# Computed maximum shift of a host atom and outward shift of the neighbours: aluminium vacancies in crystals that contain phosphorus

We calculated the maximum shift of a host atom and outward shift of the neighbours for 20 aluminium vacancies in crystals that contain phosphorus and collected the results in the table below. The method was PET-OMat-S, and the program was UPET 0.3.1.

| crystal | crystal structure | defect | max. shift of a host atom (Å) | mean outward shift of neighbours (Å) |
|---|---|---|---|---|
| AlPt5P | P4/mmm | Al vacancy, cell of 27 atoms | 0.025 | -0.009 |
| AlP | zinc blende | Al vacancy, cell of 31 atoms | 0.042 | -0.042 |
| Al6GaP7 | Cm | Al vacancy (site 5 of 6), cell of 41 atoms | 0.128 | -0.098 |
| Al3As2P | I-4m2 | Al vacancy (next to 4 As), cell of 29 atoms | 0.175 | -0.172 |
| Al5GaP6 | P3m1 | Al vacancy (site 5 of 5), cell of 35 atoms | 0.175 | -0.063 |
| AlGa2As2P | I-4m2 | Al vacancy, +2% biaxial strain in the (001) plane, cell of 29 atoms | 0.187 | -0.187 |
| Al5SbAs3P | R3m | Al vacancy (next to 4 As), cell of 39 atoms | 0.238 | -0.138 |
| Al4Ga2As5P | P3m1 | Al vacancy (site 4 of 4), cell of 35 atoms | 0.261 | -0.163 |
| Al3In2P5 | Imm2 | Al vacancy (site 1 of 2), cell of 29 atoms | 0.266 | -0.088 |
| Al5As2PN2 | R3m | Al vacancy (site 5 of 5), cell of 29 atoms | 0.345 | -0.311 |
| Al4InAs2P3 | R3m | Al vacancy (site 1 of 4), cell of 39 atoms | 0.353 | -0.129 |
| AlInSbP | P3m1 | Al vacancy, cell of 35 atoms | 0.370 | -0.335 |
| AlBP2 | R3m | Al vacancy, cell of 27 atoms | 0.458 | -0.322 |
| Al4Ga2PN5 | P3m1 | Al vacancy (site 3 of 4), cell of 35 atoms | 0.560 | 0.372 |
| GaAlP2 | R3m | Al vacancy, cell of 27 atoms | 0.630 | 0.013 |
| Al6SbAs3P2 | Cm | Al vacancy (site 1 of 4), cell of 35 atoms | 0.817 | 0.015 |
| Al3GaSbAs2P | Amm2 | Al vacancy (next to 2 As, 1 P and 1 Sb), cell of 31 atoms | 0.859 | -0.263 |
| Al8AsP7 | Pmm2 | Al vacancy (site 5 of 6), cell of 31 atoms | 0.869 | 0.366 |
| AlInAsP | R3m | Al vacancy, −1.5% biaxial strain in the (0001) plane, cell of 27 atoms | 2.196 | -0.596 |
| Al6PN5 | Cm | Al vacancy (site 1 of 6), cell of 35 atoms | 2.494 | 0.031 |

Of all the crystals, the Al vacancy in Al4Ga2PN5 had the largest outward shift of the neighbours (0.372 Å), while the Al vacancy in AlInAsP had the smallest (-0.596 Å). Sorting the crystals by outward shift of the neighbours did not put the maximum shift of a host atom in any clear order.